Table of lattice parameter b, volume per atom and formation energy, crystals of space group Ibam

The table lists the lattice parameter b, volume per atom and formation energy of 8 crystals of space group Ibam, calculated with PET-MAD-S 1.6 in UPET 0.3.1.

| crystal | b (Å) | volume per atom (Å³) | formation energy (eV/atom) |
|---|---|---|---|
| Cs2SnAs2 | 14.9183 | 40.7 | -0.583 |
| Ba2ZnBi2 | 14.5270 | 38.1 | -0.951 |
| Rb2SnAs2 | 14.1000 | 37.0 | -0.549 |
| K2SnAs2 | 13.5115 | 34.1 | -0.540 |
| Ca2ZnBi2 | 13.2708 | 29.9 | -0.788 |
| Cs2CdAu4S4 | 11.3322 | 28.0 | -0.730 |
| Na2SnAs2 | 11.2542 | 28.0 | -0.411 |
| K2CdAu4S4 | 10.6149 | 25.1 | -0.710 |

A larger lattice parameter b mostly goes with a larger volume per atom in this table. For Cs2SnAs2 the lattice parameter b is 14.9183 Å, the largest lattice parameter b listed. For K2CdAu4S4 it is 10.6149 Å, the smallest lattice parameter b listed. Down the group, in the series Na2SnAs2 11.2542 Å, K2SnAs2 13.5115 Å, Rb2SnAs2 14.1000 Å, Cs2SnAs2 14.9183 Å, the lattice parameter b increases step by step.